VASP was used with G0W0@PBE to calculate minimum direct gaps. The calculations cover 9 crystals that contain indium. The table below gives the results. The crystal structures were relaxed beforehand with PBEsol. The mean atomic mass is not a calculated result. It follows directly from the chemical formula.

```json
[
  {"crystal": "Al2InN3", "structure": "I-4m2", "minimum direct gap (eV)": 2.9, "mean atomic mass (u)": 35.1},
  {"crystal": "AlInO3", "structure": "R-3c", "minimum direct gap (eV)": 3.7, "mean atomic mass (u)": 38.0},
  {"crystal": "Sc3AlIn2N6", "structure": "P3m1", "minimum direct gap (eV)": 2.3, "mean atomic mass (u)": 39.6},
  {"crystal": "ScInN2", "structure": "P-4m2", "minimum direct gap (eV)": 2.8, "mean atomic mass (u)": 46.9},
  {"crystal": "AlInP2", "structure": "R3m", "minimum direct gap (eV)": 2.4, "mean atomic mass (u)": 50.9},
  {"crystal": "Y2InN3", "structure": "P-3m1", "minimum direct gap (eV)": 2.7, "mean atomic mass (u)": 55.8},
  {"crystal": "Ga2InP3", "structure": "P3m1", "minimum direct gap (eV)": 1.7, "mean atomic mass (u)": 57.9},
  {"crystal": "Al3InAs4", "structure": "P-43m", "minimum direct gap (eV)": 2.1, "mean atomic mass (u)": 61.9},
  {"crystal": "Al3InSb2As2", "structure": "P-4m2", "minimum direct gap (eV)": 1.5, "mean atomic mass (u)": 73.6}
]
```

For AlInO3, the minimum direct gap is 3.7 eV. No other crystal in the table reaches this value. At the other end, Al3InSb2As2 has the smallest minimum direct gap, 1.5 eV. The mean atomic mass and the minimum direct gap mostly move in opposite directions. Where the mean atomic mass is higher, the minimum direct gap is usually smaller. Y2InN3 and Sc3AlIn2N6 are an example of an exception. Although the mean atomic mass of Y2InN3 is higher, at 55.8 u against 39.6 u, its minimum direct gap is larger, at 2.7 eV against 2.3 eV.